Below are the ionisation energy and band gap of 16 sheets that contain selenium, all calculated with HSE06 using VASP 6.6.1. I took the structures from an earlier relaxation with PBE+D3(BJ).

| crystal | form | ionisation energy (eV) | band gap (eV) |
|---|---|---|---|
| PtSe2 | parallel, Se over a deeper Se | 5.151 | 0.6 |
| LiHf2CuSe5 | 2 layers | 5.169 | 1.1 |
| WMoSe4 | 4 layers | 5.273 | 1.4 |
| MoSe2 | parallel, Se over Se | 5.709 | 2.0 |
| NbSe2Br2 | 2 layers | 5.761 | 1.9 |
| Al2TeSe | 2 layers | 5.803 | 2.1 |
| Bi2TeSe2 | single layer | 5.934 | 1.4 |
| ZrHf3Se8 | single layer | 5.995 | 1.1 |
| Bi2Se3 | parallel, Se over Se | 6.043 | 1.2 |
| InSe | turned 180°, Se over Se | 6.188 | 2.0 |
| HfSnSe2S2 | 2 layers | 6.297 | 0.2 |
| SnSe2 | 5 layers | 6.339 | 1.1 |
| MgSbSe3 | 3 layers | 6.417 | 1.7 |
| TiSe2 | turned 180°, Se over Se | 6.494 | 1.2 |
| Hf2SeS3 | single layer | 6.505 | 1.6 |
| Al2SeS | single layer | 6.646 | 2.9 |

The band gap does not follow the ionisation energy in any clear way here. Averaged over the 3 crystals that contain sulfur, the ionisation energy is 6.483 eV. For the rest it is 5.867 eV. In this set, Al2SeS has the highest ionisation energy and PtSe2 the lowest ionisation energy, with values of 6.646 eV and 5.151 eV.